This section reports calculated lattice parameter c, volume per atom and minimum direct gap for 8 crystals of space group Cc that contain selenium. All values come from PBEsol calculations carried out in the unnamed plane-wave code.

```
crystal   c (Å)  volume per atom (Å³)  minimum direct gap (eV)
Cu2SiSe3   6.66                  20.3                    0.299
Mg2CdSe3   7.34                  26.8                    1.796
BeCd2Se3   6.93                  23.6                    1.247
Ca2MgSe3   7.59                  31.4                    2.929
Al2TeSeS   7.10                  26.3                    2.496
MgCd2Se3   7.40                  27.4                    1.139
Ga2TeSeS   7.12                  26.7                    1.835
ZnCd2Se3   7.23                  26.0                    0.663
```

The lattice parameter c ranges from 6.66 Å for Cu2SiSe3 up to 7.59 Å for Ca2MgSe3. There is a general tendency for the volume per atom to be larger where the lattice parameter c is larger, although the pattern is not strict. One departure from the trend involves ZnCd2Se3 and Al2TeSeS. The lattice parameter c is 7.23 Å for ZnCd2Se3 and 7.10 Å for Al2TeSeS, whereas the volume per atom is 26.0 Å³ and 26.3 Å³ respectively, so the volume per atom of ZnCd2Se3 is smaller despite its larger lattice parameter c. A mean lattice parameter c of 7.44 Å is found for the 3 crystals that contain magnesium, and one of 7.01 Å for those that do not.